# Crystals that contain scandium: entropy at 298 K and mean nearest-neighbour distance

Using VASP with PBEsol, we computed the entropy at 298 K and mean nearest-neighbour distance of 14 crystals that contain scandium. The table gives the values.

\begin{tabular}{lrrr}
\hline
crystal & structure & entropy at 298 K (J/(K·mol of atoms)) & mean nearest-neighbour distance (Å) \\
\hline
Sc2Si2O7 & C2/m & 15.01 & 1.72 \\
ScN & P6\_3/mmc & 15.01 & 2.13 \\
YScTa2O8 & P2 & 19.35 & 1.97 \\
Sc3InO & Pm-3m & 27.18 & 2.38 \\
ScInN2 & P4/mmm & 20.64 & 2.28 \\
Sc2AlNi3 & P-3m1 & 31.43 & 2.58 \\
NaScSe2 & R-3m & 34.71 & 2.77 \\
ScZrN2 & P4/mmm & 16.06 & 2.25 \\
ScZn & CsCl type & 35.61 & 2.86 \\
ScAlIn2N4 & Cmmm & 20.58 & 2.18 \\
Sc4Ag3Rh & Im-3m & 40.19 & 2.88 \\
Sc4AsP3 & Pm-3m & 24.58 & 2.65 \\
ScAlCu2 & Heusler & 31.72 & 2.66 \\
ScAl3 & Cu3Au type & 23.42 & 2.88 \\
\hline
\end{tabular}

A similar mean nearest-neighbour distance did not mean a similar entropy at 298 K: ScZn had 2.86 Å and 35.61 J/(K·mol of atoms), ScAl3 had 2.88 Å and 23.42 J/(K·mol of atoms). On the whole, the entropy at 298 K tended to be higher where the mean nearest-neighbour distance was larger. ScAl3 and ScAlCu2 went against the tendency. The mean nearest-neighbour distance was larger for ScAl3 (2.88 Å) than for ScAlCu2 (2.66 Å), while the entropy at 298 K of ScAl3 (23.42 J/(K·mol of atoms)) was lower than that of ScAlCu2 (31.72 J/(K·mol of atoms)).